For 9 crystals that contain beryllium, the volume per atom and density below were calculated with PBE in the unnamed plane-wave code. The formula alone fixes the mean atomic mass, so it is not a result of the calculations.

| crystal | structure | volume per atom (Å³) | density (g/cm³) | mean atomic mass (u) |
|---|---|---|---|---|
| Be6S | P31m | 11.23 | 1.82 | 12 |
| BeCdF4 | I4/mmm | 13.77 | 3.97 | 33 |
| BeGa2 | P6/mmm | 15.55 | 5.29 | 49 |
| BeAs | zinc blende | 17.31 | 4.03 | 42 |
| Zn3BeSe4 | I-42m | 21.83 | 4.96 | 65 |
| BeBi | Fd-3m | 22.77 | 7.95 | 109 |
| BeBi3 | Cu3Au type | 27.76 | 9.51 | 159 |
| Be3Bi | P6/mmm | 28.68 | 3.42 | 59 |
| ZnBe3Se4 | F-43m | 29.32 | 2.89 | 51 |

The density ranges from 1.82 g/cm³ for Be6S to 9.51 g/cm³ for BeBi3. Where the density is higher, the mean atomic mass tends to be higher as well.

Compare BeCdF4 and ZnBe3Se4: BeCdF4 has the higher density (3.97 g/cm³, 2.89 g/cm³), but the lower mean atomic mass (33 u, 51 u). ZnBe3Se4 has the heavier atoms yet is the less dense of the two. The reason is that they take up more room: the volume per atom is 29.32 Å³ for ZnBe3Se4 against 13.77 Å³ for BeCdF4. Likewise, BeGa2 has a higher density than Be3Bi, 5.29 g/cm³ compared with 3.42 g/cm³, and still its mean atomic mass is lower, 49 u compared with 59 u. Compare the volumes per atom: 28.68 Å³ for Be3Bi, 15.55 Å³ for BeGa2. The extra room taken by each atom explains why Be3Bi is less dense despite its heavier atoms. Those that contain bismuth, 3 in all, average 6.96 g/cm³ in density. The remaining crystals average 3.83 g/cm³.